Table of ionisation energy, band gap and electron affinity for films with (110) faces

Calculated ionisation energy, band gap and electron affinity of 8 films with (110) faces. Method LDA, program Quantum ESPRESSO. Crystal structures relaxed with PBE before these calculations.

```
crystal	crystal structure	film	ionisation energy (eV)	band gap (eV)	electron affinity (eV)
SiO2(110)	I-4	18.8 Å	8.383	3.7	4.72
LaH3(110)	Fm-3m	11.8 Å	2.891	0.7	2.22
NbNO(110)	I4_1md	7.0 Å	6.633	1.8	4.86
PbSe(110)	rock salt	17.6 Å	4.952	0.7	4.22
SiC(110)	zinc blende	6.2 Å, H-capped	5.329	2.4	2.94
HfC(110)	zinc blende	7.1 Å	3.653	0.3	3.37
Cd2SeS(110)	–	9 Å, S at the surface	6.058	1.2	4.90
MgO(110)	rock salt	6.0 Å	5.097	2.0	3.14
```

Band gap and ionisation energy tend to rise together in this table. SiC(110) and NbNO(110) go against this. SiC(110) has the larger band gap (2.4 eV against 1.8 eV) but a lower ionisation energy (5.329 eV against 6.633 eV).